For this part of the report, 7 crystals that contain phosphorus were calculated with r2SCAN (shifted to the evGW0@r2SCAN gap) in VASP, and their extinction coefficient at 589 nm, extinction coefficient at 193 nm and reflectance at 589 nm are given in the table. The mean atomic mass in the table was not a result of the calculations but followed directly from the formula of each crystal.

```
crystal           extinction coefficient at 589 nm  mean atomic mass (u)  extinction coefficient at 193 nm  reflectance at 589 nm (%)
MgAs2P2 (P2_1/c)                               0.2                 47.22                              2.67                       32.3
Sc2In2P3F3 (C2)                                0.2                 46.95                              1.67                       27.6
MgAs3P (Pc)                                    0.4                 56.01                              2.73                       34.3
MgP4 (P2_1/c)                                  0.1                 29.64                              2.41                       28.4
Si2PN3 (P2_1)                                  0.0                 21.53                              1.33                       20.1
Mg2AsP7 (P1)                                   0.1                 34.04                              2.54                       29.4
Ge2PN3 (P2_1)                                  0.0                 36.38                              1.76                       27.6
```

Crystals with a higher extinction coefficient at 193 nm tended to have a higher reflectance at 589 nm as well. The 3 crystals that contain arsenic had a mean reflectance at 589 nm of 32.0 %, while the mean for the remaining crystals was 25.9 %. At the top end, the reflectance at 589 nm of MgAs3P was 34.3 %. At the bottom end was Si2PN3, with a reflectance at 589 nm of 20.1 %.